Using PBEsol in Quantum ESPRESSO, band gaps were calculated for 9 crystals that contain cadmium, and the table gives the results. Only the formula is needed for the mean atomic mass, so this column is not a calculated result.

\begin{tabular}{lrrr}
\hline
crystal & structure & band gap (eV) & mean atomic mass (u) \\
\hline
CdGeH2O4 & Pm & 1.38 & 31.38 \\
CdN2 & I4/mmm & 3.34 & 46.81 \\
ScGaCdC2 & P-4m2 & 0.34 & 50.22 \\
GaInCd3O6 & R3m & 0.00 & 56.16 \\
MnCdS2 & P3m1 & 0.39 & 57.87 \\
Be2Cd3TeS4 & I-4m2 & 0.33 & 61.11 \\
CdCo & P6/mmm & 0.00 & 85.67 \\
MnCd4Se5 & R3m & 0.00 & 89.94 \\
CdPb & R-3m & 0.00 & 159.81 \\
\hline
\end{tabular}

As a rule, a higher mean atomic mass goes with a smaller band gap in this table. Be2Cd3TeS4 runs against this: its mean atomic mass is higher than that of GaInCd3O6 (61.11 u against 56.16 u), yet its band gap, 0.33 eV, is larger than the 0.00 eV of GaInCd3O6.